Calculated transverse speed of sound, formation energy and elastic constant C44 of crystals of three elements

We look at 10 crystals of three elements. The table gives their transverse speed of sound, formation energy and elastic constant C44. The values were calculated in the unnamed code with PBEsol.

\begin{tabular}{lrrrr}
\hline
crystal & structure & transverse speed of sound (km/s) & formation energy (eV/atom) & C44 (GPa) \\
\hline
Ga7Sb3As4 & R3m & 2.526 & -0.1985 & 32.0 \\
GaInS3 & R3c & 2.279 & -0.5706 & 16.3 \\
TaNb2W5 & I4/mmm & 2.615 & -0.0763 & 100.0 \\
Ta2Al5Cu & P4/mmm & 3.351 & -0.1961 & 97.6 \\
TaCuO3 & R-3c & 2.492 & -2.0556 & 66.8 \\
HgZnTe2 & R3m & 1.596 & -0.2535 & 16.1 \\
AgSnBi & R-3m & 1.308 & 0.0609 & 20.6 \\
LaAgSb2 & P4/nmm & 2.107 & -0.7753 & 38.6 \\
TiMoN & I-4m2 & 4.029 & -0.9456 & 105.9 \\
VW3N4 & P-6m2 & 3.858 & -0.5869 & 163.9 \\
\hline
\end{tabular}

TiMoN has the highest transverse speed of sound in the table, 4.029 km/s. The lowest transverse speed of sound belongs to AgSnBi, with 1.308 km/s. Sort the crystals by elastic constant C44. The transverse speed of sound then mostly grows as well. So a higher elastic constant C44 tends to mean a higher transverse speed of sound. Not every pair follows the trend. Take TaNb2W5 and Ta2Al5Cu, with an elastic constant C44 of 100.0 GPa and 97.6 GPa. The transverse speed of sound values are 2.615 km/s and 3.351 km/s. So the transverse speed of sound of TaNb2W5 is lower, against the trend.